**Calculated formation energy, Debye temperature and bulk modulus of crystals that contain tin**

The table lists the formation energy, Debye temperature and bulk modulus of 10 crystals that contain tin. All values were calculated with LDA in SIESTA.

| crystal | formation energy (eV/atom) | elastic Debye temperature (K) | bulk modulus (GPa) |
|---|---|---|---|
| Fe3Sn (Cu3Au type) | 0.15 | 386.0 | 192.67 |
| Zn2GeSnAs4 (I-4) | −0.08 | 293.8 | 66.46 |
| Co2IrSn3 (Cmmm) | −0.12 | 361.9 | 164.93 |
| AuSn (NiAs type) | −0.12 | 171.9 | 100.79 |
| Sn2SbCl (P-6m2) | −0.41 | 170.0 | 44.91 |
| SnS2 (Fd-3m) | −0.62 | 296.0 | 43.83 |
| LiMgPtSn (F-43m) | −0.70 | 306.8 | 103.97 |
| CdSnO3 (R32) | −1.79 | 380.5 | 168.97 |
| GeSnO4 (Cmmm) | −1.88 | 508.2 | 212.25 |
| Sr2ZrSnO6 (C2/m) | −3.24 | 491.8 | 169.54 |

The Debye temperature and the bulk modulus mostly rise together. A crystal with a higher Debye temperature usually has a higher bulk modulus. Not every pair follows the trend. Take SnS2 and AuSn, with a Debye temperature of 296.0 K and 171.9 K. The bulk modulus values are 43.83 GPa and 100.79 GPa. So the bulk modulus of SnS2 is lower, against the trend. Of all the crystals, GeSnO4 has the highest Debye temperature. It is 508.2 K. At the other end stands Sn2SbCl, with 170.0 K. 3 crystals in the table contain oxygen. Their mean Debye temperature is 460.2 K. The other crystals have a mean Debye temperature of 283.8 K.

Whether all of these crystals can be made is not shown by calculations of this kind. Some exist only on paper.